For this report I calculated the density and volume per atom of 10 crystals that contain mercury with PBEsol, using GPAW, and the results are collected in the table.

| crystal | structure | density (g/cm³) | volume per atom (Å³) |
|---|---|---|---|
| In2HgTe4 | I-4 | 6.5 | 34.228 |
| Cd3HgTe4 | Pm | 6.4 | 34.040 |
| Hg3Te2Se | P3m1 | 7.9 | 32.674 |
| HgCl2 | Cmce | 5.2 | 29.107 |
| Li2HgSiTeSe3 | P1 | 4.9 | 25.564 |
| MnHg2Sn2 | Fmmm | 10.3 | 22.314 |
| Hg2SeS | R-3m | 9.8 | 21.691 |
| LiCdHg6 | P4/mmm | 12.8 | 21.508 |
| NiHg | CsCl type | 14.5 | 14.844 |
| HgGeN2 | P3m1 | 9.1 | 13.778 |

At the top of the range for volume per atom is In2HgTe4 with 34.228 Å³, and at the bottom is HgGeN2 with 13.778 Å³. In general I found that a higher density goes together with a smaller volume per atom, but not in every case.

For In2HgTe4 and Li2HgSiTeSe3, the relation is reversed. The density of In2HgTe4 is higher (6.5 g/cm³ against 4.9 g/cm³), but its volume per atom is larger (34.228 Å³ against 25.564 Å³). Although In2HgTe4 has the larger volume per atom, it is denser than Li2HgSiTeSe3 because its atoms are heavier on average, 134 u against 76 u. Since density is the mean atomic mass over the volume per atom, this fully explains the difference. Averaged over the 4 crystals that contain tellurium, the volume per atom is 31.627 Å³. For the remaining crystals the average is 20.540 Å³.